This entry recorded the mean nearest-neighbour distance, maximum zone-centre phonon frequency without LO shift, minimum optical phonon frequency and formation energy of 7 crystals that contain nitrogen. All values were calculated at the PET-MAD-S 1.6+D3(BJ) level with UPET.

| crystal | structure | mean nearest-neighbour distance (Å) | max. phonon at Γ, no LO shift (cm⁻¹) | min. optical phonon at Γ (cm⁻¹) | formation energy (eV/atom) |
|---|---|---|---|---|---|
| GaB5P2N4 | Amm2 | 1.57 | 1420 | −82.53 | −0.37 |
| HfSi4GeN8 | F-43m | 1.88 | 1059 | 186.88 | −1.05 |
| Sn3N4 | P31c | 2.03 | 758 | 65.51 | 0.15 |
| Sc4AlN5 | I4/mmm | 2.12 | 783 | −67.18 | −2.09 |
| ScGaN2 | R-3m | 2.15 | 682 | 149.45 | −1.28 |
| Y2Sc2GaInN6 | C2 | 2.19 | 634 | 89.54 | −1.44 |
| YScInN3 | Imm2 | 2.29 | 544 | 131.38 | −1.44 |

No crystal in the table exceeded Sn3N4 in formation energy, which came to 0.15 eV/atom, and none fell below Sc4AlN5, at −2.09 eV/atom. The crystals with the larger mean nearest-neighbour distance generally had the lower formation energy. Compared with Sc4AlN5, Y2Sc2GaInN6 had a larger mean nearest-neighbour distance, 2.19 Å against 2.12 Å, but a higher formation energy, −1.44 eV/atom against −2.09 eV/atom, contrary to the tendency. Averaged over the 4 crystals that contain scandium, the formation energy was −1.56 eV/atom, and over the rest −0.42 eV/atom. A negative entry among the tabulated phonon frequencies marked an imaginary mode and meant that the structure was not stable in this form.